Table of band gaps for crystals that contain oxygen

The table covers 8 crystals that contain oxygen. Their band gaps were not measured but calculated, using PBE+U as implemented in SIESTA 5.4.2. Relaxed structures were taken from prior PBEsol calculations. The mean atomic mass in the table was not a result of the calculations but followed from the formula.

```
crystal            mean atomic mass (u)  band gap (eV)
Sr2HfTiO6 (Pmm2)                     50            2.7
BaNiWSnO6 (F-43m)                    59            2.6
KLiMn3O6 (C2)                        28            0.5
HfTiO4 (Cmmm)                        48            2.5
V2O5 (Pmmn)                          26            2.2
Mg2SiO4 (P-3m1)                      20            4.8
Sr2ZrTiO6 (P4mm)                     41            2.4
BaSrPb2O6 (Imm2)                     74            0.4
```

The band gap and the mean atomic mass showed no clear relation in this table. The largest band gap in the table belonged to Mg2SiO4 (4.8 eV), the smallest to BaSrPb2O6 (0.4 eV).